Each of the 9 crystals of space group C2/m in the table was calculated with PBEsol in GPAW, and the columns give the mean nearest-neighbour distance and minimum direct gap that came out.

| crystal | mean nearest-neighbour distance (Å) | minimum direct gap (eV) |
|---|---|---|
| Ge3Te2Se | 2.846 | 0.1 |
| Bi4PBrO4 | 2.401 | 0.2 |
| Pb5TeSe4 | 3.049 | 0.2 |
| Pb5Te2Se3 | 3.075 | 0.3 |
| SiGe4 | 2.417 | 0.6 |
| HfSiGe4N8 | 1.927 | 1.0 |
| K4AlCuF8 | 2.121 | 1.7 |
| Hf4SnO10 | 2.179 | 2.7 |
| Li5TaO5 | 1.982 | 3.8 |

Crystals with a larger mean nearest-neighbour distance tend to have a smaller minimum direct gap, though this is not a strict rule. Compare Pb5Te2Se3 with Ge3Te2Se. Although Pb5Te2Se3 has a larger mean nearest-neighbour distance (3.075 Å versus 2.846 Å), its minimum direct gap is larger (0.3 eV versus 0.1 eV). Of the crystals in the table, 3 contain oxygen. Their mean minimum direct gap is 2.2 eV, while the others have a mean of 0.7 eV.